The following table summarizes the distance to the site's neighbours, maximum atomic spin moment and gap between filled and empty levels of 8 nickel-doped crystals, as calculated with the unnamed plane-wave code at the HSE06 level.

```
crystal	crystal structure	defect	mean distance to neighbours (Å)	max. spin moment of an atom (μB)	gap between filled and empty levels (eV)
Ga2O3	C2/m	Ni-doped, cell of 30 atoms	1.84	2.1	3.04
AlN	wurtzite	Ni-doped, cell of 72 atoms	1.93	1.9	2.83
GaN	zinc blende	Ni-doped, cell of 32 atoms	1.94	1.9	2.35
CuInS2	I-42d	Ni-doped, cell of 40 atoms	2.26	1.6	0.56
SnS	Pnma	Ni-doped, cell of 32 atoms	2.25	1.5	1.19
Cu2ZnSnS4	I-4	Ni-doped, cell of 32 atoms	2.30	1.3	0.00
Li2O	Pnma	Ni-doped, cell of 48 atoms	2.17	0.9	4.24
CuPN2	I-42d	Ni-doped, cell of 64 atoms	2.10	0.9	2.83
```

In most cases, the distance to the site's neighbours is smaller where the gap between filled and empty levels is larger. An exception is found for Ni-doped Li2O and Ni-doped AlN. The gap between filled and empty levels of Ni-doped Li2O is larger (4.24 eV against 2.83 eV), yet its distance to the site's neighbours is larger (2.17 Å against 1.93 Å). The distance to the site's neighbours ranges from 1.84 Å for Ni-doped Ga2O3 to 2.30 Å for Ni-doped Cu2ZnSnS4.